This entry covers 6 crystals that contain oxygen. Their density, volume per atom and formation energy come from MACE-MPA-0 calculations run in MACE 0.3.16.

\begin{tabular}{lrrrr}
\hline
crystal & structure & density (g/cm³) & volume per atom (Å³) & formation energy (eV/atom) \\
\hline
CdSiO3 & R-3c & 6.580 & 9.514 & -1.983 \\
Zr2HfTaO8 & I-42m & 8.099 & 11.445 & -3.357 \\
Ba2NbRuO6 & Fm-3m & 6.769 & 13.850 & -2.505 \\
Sr2ScBiO6 & P4/mmm & 5.928 & 14.711 & -2.491 \\
GeSnO2 & R-3m & 6.067 & 15.283 & -0.849 \\
KAlSnO4 & P31c & 3.197 & 18.457 & -2.246 \\
\hline
\end{tabular}

In general, where the volume per atom is larger, the density is lower, with some exceptions. It does not hold for Zr2HfTaO8 and CdSiO3. Here the crystal with the larger volume per atom, Zr2HfTaO8 (11.445 Å³ against 9.514 Å³), is also the one whose density is higher (8.099 g/cm³ against 6.580 g/cm³).

Compared with CdSiO3, Zr2HfTaO8 has more volume per atom, yet it is denser. That is because its atoms weigh more on average, 56 u against 38 u. Density is mean atomic mass over volume per atom, and here the mass term wins. The highest density belongs to Zr2HfTaO8, and the lowest to KAlSnO4.

Calculations of this kind do not show whether all of these crystals can actually be made, and some of them exist only on paper.